I ran PBE calculations in VASP for 11 crystals that contain oxygen and collected their band gap and formation energy in the table below.

```
crystal              band gap (eV)  formation energy (eV/atom)
ZnSnO2 (Pm)                  0.803                      -1.198
AlIn3Cd2O8 (R-3m)            1.073                      -1.674
PdPb2O3 (Immm)               0.000                      -0.781
GaCoAgO3 (Pmn2_1)            0.000                      -0.872
TiMnZnO4 (Imma)              0.000                      -2.100
Ba2Li2Mg2O5 (P-3m1)          1.685                      -2.133
Zr3Hf2O10 (I4/mmm)           3.370                      -3.424
YAuH2O4 (Pm)                 0.000                      -1.378
SrCaHf2O6 (Amm2)             3.863                      -3.336
Ce2SiSnO8 (I-4m2)            1.334                      -2.700
Ti3NbO8 (P2/m)               0.000                      -2.931
```

Band gap and formation energy broadly move in opposite directions. Most crystals with a larger band gap have a lower formation energy. Not every crystal fits. Compared with Ti3NbO8, AlIn3Cd2O8 has a larger band gap (1.073 eV versus 0.000 eV) but a higher formation energy (-1.674 eV/atom versus -2.931 eV/atom). The same happens with ZnSnO2 and TiMnZnO4. Although ZnSnO2 has the larger band gap (0.803 eV versus 0.000 eV), its formation energy is higher: -1.198 eV/atom against -2.100 eV/atom for TiMnZnO4.